## Crystals of two elements with their computed density and volume per atom

For 10 crystals of two elements, the table gives the density and volume per atom. These are calculated values, obtained with PBE in VASP. Unlike the other columns, the mean atomic mass comes from the formula alone and needs no calculation.

```
crystal   structure  density (g/cm³)  volume per atom (Å³)  mean atomic mass (u)
GaOs3    Cu3Au type            18.23                 14.58                 160.1
PtSb2          Pnnm             9.97                 24.36                 146.2
CoBi      rock salt            11.30                 19.68                 134.0
HfAs3     ReO3 type             4.87                 34.37                 100.8
Zr2Br        I4/mmm             6.34                 22.92                  87.5
Be3Hg    Cu3Au type             8.09                 11.68                  56.9
CdS4         P6/mmm             3.11                 25.69                  48.1
Ti4B          P-43m             3.97                 16.93                  40.5
CrF2      CdI2 type             3.26                 15.27                  30.0
B5As2         P-3m1             4.53                 10.67                  29.1
```

At 18.23 g/cm³, GaOs3 tops the table in density, while CdS4 sits at the bottom with 3.11 g/cm³. Looking down the table, you will see that a higher density mostly comes with a higher mean atomic mass, although not in every case. Compare CdS4 with B5As2. The mean atomic mass is 48.1 u for CdS4 and 29.1 u for B5As2, so CdS4 has the higher mean atomic mass. Even so, its density is lower: 3.11 g/cm³ against 4.53 g/cm³. Why is CdS4 less dense than B5As2 despite its heavier atoms? Its atoms occupy more space, 25.69 Å³ compared with 10.67 Å³, and density is just mean atomic mass over volume per atom.